**Calculated values of minimum direct gaps across crystals that contain selenium**

For 11 crystals that contain selenium, we report the minimum direct gaps as obtained from calculations with WC, run in FLEUR MaX-R8.1. The crystal structures used here had already been relaxed with PBEsol before these calculations were run. The column with the mean atomic mass is taken from the formula of each crystal rather than from the calculations.

```json
[
  {"crystal": "Pb2TeSe", "structure": "R-3m", "minimum direct gap (eV)": 0.408, "mean atomic mass (u)": 155.24},
  {"crystal": "MgPbSe2", "structure": "R-3m", "minimum direct gap (eV)": 0.815, "mean atomic mass (u)": 97.36},
  {"crystal": "CsAuSe", "structure": "Cmcm", "minimum direct gap (eV)": 1.863, "mean atomic mass (u)": 136.28},
  {"crystal": "FeSe2", "structure": "Pnnm", "minimum direct gap (eV)": 0.919, "mean atomic mass (u)": 71.26},
  {"crystal": "Pb2TeSe", "structure": "Pmc2_1", "minimum direct gap (eV)": 0.372, "mean atomic mass (u)": 155.24},
  {"crystal": "Zn2Cd2SeS3", "structure": "P3m1", "minimum direct gap (eV)": 0.680, "mean atomic mass (u)": 66.34},
  {"crystal": "ZnCd3Se4", "structure": "Pm", "minimum direct gap (eV)": 0.555, "mean atomic mass (u)": 89.81},
  {"crystal": "Cd2Pb2SeS3", "structure": "P3m1", "minimum direct gap (eV)": 1.590, "mean atomic mass (u)": 101.80},
  {"crystal": "Li2Se", "structure": "antifluorite", "minimum direct gap (eV)": 3.314, "mean atomic mass (u)": 30.95},
  {"crystal": "Pb3Te2Se", "structure": "I4/mmm", "minimum direct gap (eV)": 0.305, "mean atomic mass (u)": 159.30},
  {"crystal": "Sr3SeS2", "structure": "P-3m1", "minimum direct gap (eV)": 2.619, "mean atomic mass (u)": 67.66}
]
```

The minimum direct gap is largest for Li2Se, with 3.314 eV, and smallest for Pb3Te2Se, with 0.305 eV. A larger minimum direct gap mostly goes together with a lower mean atomic mass in this set, with some exceptions. One departure from this trend is CsAuSe: its minimum direct gap of 1.863 eV is larger than that of Zn2Cd2SeS3 (0.680 eV), yet its mean atomic mass, 136.28 u, is higher than the 66.34 u of Zn2Cd2SeS3. The mean minimum direct gap is 0.362 eV among the 3 crystals that contain tellurium and 1.544 eV among the rest.